Here we look at 10 crystals that contain oxygen. Their volume per atom, band gap and density were calculated with AM05, using Quantum ESPRESSO, and are collected in the table. The mean atomic mass in the table is simply derived from the formula of each crystal. Whether all of these crystals can be made is not something such calculations reveal. Some have only been studied on paper.

| crystal | structure | mean atomic mass (u) | volume per atom (Å³) | band gap (eV) | density (g/cm³) |
|---|---|---|---|---|---|
| TiO2 | rutile | 26.6 | 10.340 | 1.926 | 4.28 |
| GeO2 | I4_1/amd | 34.9 | 10.580 | 2.283 | 5.47 |
| La2MgGeO6 | P4/mmm | 47.1 | 11.574 | 2.943 | 6.75 |
| Li4SO | P4/mmm | 12.6 | 11.601 | 2.704 | 1.81 |
| Ba2HfTiO6 | Fm-3m | 59.7 | 13.452 | 2.479 | 7.37 |
| MgTa2SnO8 | Amm2 | 52.7 | 13.805 | 2.227 | 6.34 |
| HfO2 | I4_1/amd | 70.2 | 13.979 | 4.485 | 8.33 |
| ZrO2 | I4_1/amd | 41.1 | 14.273 | 3.893 | 4.78 |
| LaClO | P4/nmm | 63.5 | 19.197 | 4.140 | 5.49 |
| TiO2 | P6_222 | 26.6 | 19.785 | 3.424 | 2.23 |

Of the crystals in the table, TiO2 (P6_222) has the largest volume per atom, 19.785 Å³, and TiO2 (rutile) the smallest, 10.340 Å³. If we order the crystals by band gap, the volume per atom mostly increases along the list as well. Check La2MgGeO6 and MgTa2SnO8 for yourself. La2MgGeO6 has the larger band gap (2.943 eV, against 2.227 eV for MgTa2SnO8), yet its volume per atom (11.574 Å³) is smaller than that of MgTa2SnO8 (13.805 Å³). We see the same departure from the trend for HfO2 and TiO2 (P6_222). Although HfO2 has a larger band gap than TiO2 (P6_222) (4.485 eV versus 3.424 eV), its volume per atom (13.979 Å³) is smaller than that of TiO2 (P6_222) (19.785 Å³).